### Calculated surface energy and mean nearest-neighbour distance for films with (100) faces

All values in the table are calculated results: the surface energy and mean nearest-neighbour distance of 16 films with (100) faces, obtained with PET-OMat-S in UPET 0.3.1.

```
crystal,crystal structure,film,surface energy (J/m²),mean nearest-neighbour distance (Å)
TiCoSi(100),Pnma,12.1 Å,2.55,2.349
WP(100),I4_1md,4.8 Å,2.28,2.412
FeNi(100),C2/m,8.2 Å,2.05,2.457
YIr2Si2(100),I4/mmm,12.0 Å,1.98,2.519
LuMnCoSi2(100),I-4m2,3.9 Å,1.83,2.396
YMn2GeC(100),Cmcm,7.4 Å,1.74,2.080
Al4CuRu(100),I422,5.9 Å,1.56,2.484
RuSb2(100),Pnnm,12.0 Å,1.56,2.602
AlIn2N3(100),Cmc2_1,5.1 Å,1.49,1.979
NiRuSiGe(100),P2_1,14.0 Å,1.44,2.406
Sc2AlN3(100),Cmc2_1,16.0 Å,1.38,1.972
Nb3MoCN2(100),I4mm,6.5 Å,1.30,2.112
VO2(100),rutile,6.9 Å,1.04,1.865
Al2GaAsN2(100),I-4m2,8.4 Å,0.79,1.992
In3As2P(100),I-4m2,8.5 Å,0.48,2.613
In3SbAsP(100),Imm2,4.4 Å,0.35,2.610
```

The largest mean nearest-neighbour distance we found belongs to In3As2P(100), at 2.613 Å. The smallest belongs to VO2(100), at 1.865 Å. The mean nearest-neighbour distance and the surface energy do not seem to be connected in any clear way here. Although RuSb2(100) and In3SbAsP(100) are very close in mean nearest-neighbour distance, at 2.602 Å and 2.610 Å, their surface energies of 1.56 J/m² and 0.35 J/m² are far apart.